Calculations with PBE+D3(BJ), run in VASP, provide the band gap and ionisation energy of the 9 films that contain silicon in the table below. A relaxation with PBE precedes these calculations and supplies the structures.

<table>
<tr><th>crystal</th><th>crystal structure</th><th>film</th><th>band gap (eV)</th><th>ionisation energy (eV)</th></tr>
<tr><td>SiC(10-10)</td><td>wurtzite</td><td>5.4 Å, H-capped</td><td>3.4</td><td>5.1</td></tr>
<tr><td>MgSiO3(100)</td><td>C2/m</td><td>10.4 Å</td><td>3.0</td><td>6.5</td></tr>
<tr><td>SiO2(001)</td><td>rutile</td><td>12.1 Å</td><td>2.4</td><td>6.7</td></tr>
<tr><td>SnSiO4(110)</td><td>I4_1/amd</td><td>7.0 Å</td><td>1.7</td><td>7.8</td></tr>
<tr><td>SiSn(100)</td><td>Pmma</td><td>6.3 Å, H-capped</td><td>1.3</td><td>4.7</td></tr>
<tr><td>CaAl2SiPb(11-20)</td><td>P3m1</td><td>4.3 Å</td><td>0.7</td><td>4.3</td></tr>
<tr><td>Al4SiC2(11-20)</td><td>–</td><td>7 Å, Si at the surface</td><td>0.3</td><td>4.1</td></tr>
<tr><td>Al8SiGeC4(11-20)</td><td>–</td><td>7 Å, Ge at the surface</td><td>0.3</td><td>4.2</td></tr>
<tr><td>Si3C(11-20)</td><td>P3m1</td><td>6.8 Å</td><td>0.2</td><td>4.7</td></tr>
</table>

The ionisation energy ranges from 4.1 eV for Al4SiC2(11-20) to 7.8 eV for SnSiO4(110). Crystals with a larger band gap mostly have a higher ionisation energy as well. SiC(10-10) runs against this tendency: its band gap is larger than that of SnSiO4(110) (3.4 eV against 1.7 eV), yet its ionisation energy is lower (5.1 eV against 7.8 eV). Splitting the table, we find a mean ionisation energy of 7.0 eV for the 3 crystals that contain oxygen and of 4.5 eV for all others.